We calculate the minimum direct gaps of 9 crystals that contain gallium. We use vdW-DF-cx and run the calculations in SIESTA 5.4.2. The table below shows the results. All structures are first relaxed with r2SCAN. Only then do we compute the values. The mean atomic mass is not a calculated result. It follows from the formula alone.

```
crystal      structure  minimum direct gap (eV)  mean atomic mass (u)
GaAu2BiO4        P-3m1                     1.36                  92.1
Al2GaInSbP3         P1                     0.72                  56.6
Al2GaIn2N5       I-4m2                     1.11                  42.3
Sc2Ga2InN5        Immm                     1.52                  41.4
Ga3BP2N2         P-4m2                     0.35                  38.7
Al2GaInO6           R3                     3.44                  33.5
Sc4AlGaN6         C2/m                     1.51                  30.0
GaBN2             P3m1                     3.51                  27.1
GaAl3N4             Pm                     3.68                  25.8
```

As a rule, a higher mean atomic mass comes with a smaller minimum direct gap. The rule is a tendency, not a law. An exception is GaAu2BiO4 against Ga3BP2N2: GaAu2BiO4 has the higher mean atomic mass of the two (92.1 u against 38.7 u), yet its minimum direct gap of 1.36 eV is larger than that of Ga3BP2N2 (0.35 eV). The minimum direct gap ranges from 0.35 eV for Ga3BP2N2 to 3.68 eV for GaAl3N4.